**Crystals of space group Pmn2_1: minimum optical phonon frequency and density**

We use UPET to calculate, with PET-OMat-S+D3(BJ), the minimum optical phonon frequency and density of 14 crystals of space group Pmn2_1. The table collects the results. The formula gives the mean atomic mass directly, independent of the calculations.

| crystal | min. optical phonon at Γ (cm⁻¹) | mean atomic mass (u) | density (g/cm³) |
|---|---|---|---|
| WMoTeSe3 | 23.61 | 107.38 | 8.5 |
| WMoTe2Se2 | 21.07 | 115.49 | 8.3 |
| WMoSe3S | 23.89 | 91.46 | 7.9 |
| TaIrS4 | 21.24 | 83.57 | 7.4 |
| FeTeS | 115.09 | 71.83 | 7.1 |
| BiSbSe2I2 | 24.91 | 123.75 | 6.6 |
| SnO | 97.78 | 67.35 | 6.2 |
| BiSbS2I2 | 27.18 | 108.11 | 6.1 |
| CsRbPb2I6 | 17.59 | 139.42 | 5.3 |
| Sb2S2IBr | 30.03 | 85.74 | 5.2 |
| ScNbSi2 | 148.07 | 48.51 | 5.0 |
| CsRbPb2Cl6 | 20.51 | 84.55 | 4.4 |
| MgMnTe2 | 29.18 | 83.61 | 4.4 |
| Al2AsP | 83.09 | 39.96 | 3.1 |

- ScNbSi2 has the highest minimum optical phonon frequency in the table, 148.07 cm⁻¹, and CsRbPb2I6 has the lowest minimum optical phonon frequency, 17.59 cm⁻¹.
- Where the minimum optical phonon frequency is higher, the mean atomic mass tends to be lower.
- The tendency fails for BiSbSe2I2 against CsRbPb2Cl6: the minimum optical phonon frequency of BiSbSe2I2 is higher (24.91 cm⁻¹ versus 20.51 cm⁻¹), and still its mean atomic mass is higher (123.75 u versus 84.55 u).